**Formation energy and mean nearest-neighbour distance in a set of crystals of two elements**

We calculated the formation energy and mean nearest-neighbour distance of 12 crystals of two elements with PET-OMAD-S, using UPET 0.3.1. The table shows the results.

| crystal | structure | formation energy (eV/atom) | mean nearest-neighbour distance (Å) |
|---|---|---|---|
| SrC2 | I4/mmm | 0.09 | 1.754 |
| HfTi | C2 | 0.03 | 2.869 |
| SiC | NiAs type | 0.45 | 2.028 |
| Sr3Li | Fm-3m | 0.09 | 3.878 |
| NbP | P6_3/mmc | −0.60 | 2.431 |
| CuAu3 | P4/mmm | −0.03 | 2.707 |
| SiGe | P3m1 | 0.01 | 2.384 |
| SiGe | I2_12_12_1 | 0.01 | 2.378 |
| NbIr | Pmma | −0.51 | 2.747 |
| CaAg3 | Cu3Au type | −0.12 | 3.028 |
| Ag3Bi | P-6m2 | 0.18 | 2.902 |
| CuP2 | P2_1/c | −0.15 | 2.211 |

- In this table, the mean nearest-neighbour distance and the formation energy show no clear relation.
- The mean nearest-neighbour distance is almost equal for CuAu3 and NbIr, at 2.707 Å and 2.747 Å, while the formation energy differs clearly, at −0.03 eV/atom and −0.51 eV/atom.
- The mean nearest-neighbour distance of Sr3Li, 3.878 Å, is the largest value in the table, and that of SrC2, 1.754 Å, is the smallest.